We calculated the density of states near the Fermi level and surface energy of 6 films with (10-10) faces with r2SCAN+D3(BJ)-ATM. The runs were done in the unnamed code. The table below collects the results.

```
crystal          crystal structure    film  DOS within 0.2 eV of the Fermi level (states/eV per atom)  surface energy (J/m²)
NbS(10-10)               NiAs type  16.9 Å                                                      0.610                    1.1
CuPd3Sn4(10-10)              P-3m1  10.7 Å                                                      0.359                    1.2
Al3Pt2(10-10)                P-3m1  10.9 Å                                                      0.256                    2.3
MoN(10-10)                P6_3/mmc  12.3 Å                                                      0.495                    2.5
Ru2B3(10-10)              P6_3/mmc   7.5 Å                                                      0.369                    2.9
Ir3W(10-10)               P6_3/mmc   9.5 Å                                                      0.561                    3.4
```

We find no clear trend between the surface energy and the density of states near the Fermi level. The surface energy reaches its maximum of 3.4 J/m² for Ir3W(10-10). Its minimum, 1.1 J/m², belongs to NbS(10-10).